Computed surface energy and mean nearest-neighbour distance of films with (11-20) faces

The following table holds the surface energy and mean nearest-neighbour distance of 10 films with (11-20) faces. All values come from calculations with PET-OMat-S in UPET.

| crystal | crystal structure | film | surface energy (J/m²) | mean nearest-neighbour distance (Å) |
|---|---|---|---|---|
| Li4BrCl3(11-20) | R-3m | 5.6 Å | 0.33 | 2.498 |
| In2SbAs(11-20) | R3m | 11.2 Å | 0.36 | 2.740 |
| AlGaInSb3(11-20) | P3m1 | 4.4 Å | 0.36 | 2.681 |
| In2SbP(11-20) | R3m | 6.6 Å | 0.40 | 2.643 |
| Ga3AlAs4(11-20) | P3m1 | 8.0 Å | 0.52 | 2.457 |
| HfZnO3(11-20) | R3c | 7.9 Å | 1.20 | 1.985 |
| LiFeN(11-20) | P6_3mc | 7.3 Å | 1.32 | 1.863 |
| Al3Co(11-20) | R-3m | 4.2 Å | 1.37 | 2.477 |
| TiSiC2(11-20) | P3m1 | 8.1 Å | 1.77 | 1.886 |
| CrWMo2N4(11-20) | P-3m1 | 7.0 Å | 2.04 | 2.045 |

CrWMo2N4(11-20) has the highest surface energy in the table (2.04 J/m²), and Li4BrCl3(11-20) has the lowest surface energy (0.33 J/m²). The table shows a tendency for the surface energy to decrease as the mean nearest-neighbour distance increases. CrWMo2N4(11-20) departs from this tendency. Its mean nearest-neighbour distance is larger than that of LiFeN(11-20) (2.045 Å against 1.863 Å), but its surface energy is higher (2.04 J/m² against 1.32 J/m²). Al3Co(11-20) and HfZnO3(11-20) also depart from the tendency. Al3Co(11-20) has the larger mean nearest-neighbour distance of the two, at 2.477 Å against 1.985 Å, yet its surface energy of 1.37 J/m² is higher than the 1.20 J/m² of HfZnO3(11-20). The 3 crystals that contain indium have a mean surface energy of 0.37 J/m², and the others have one of 1.22 J/m².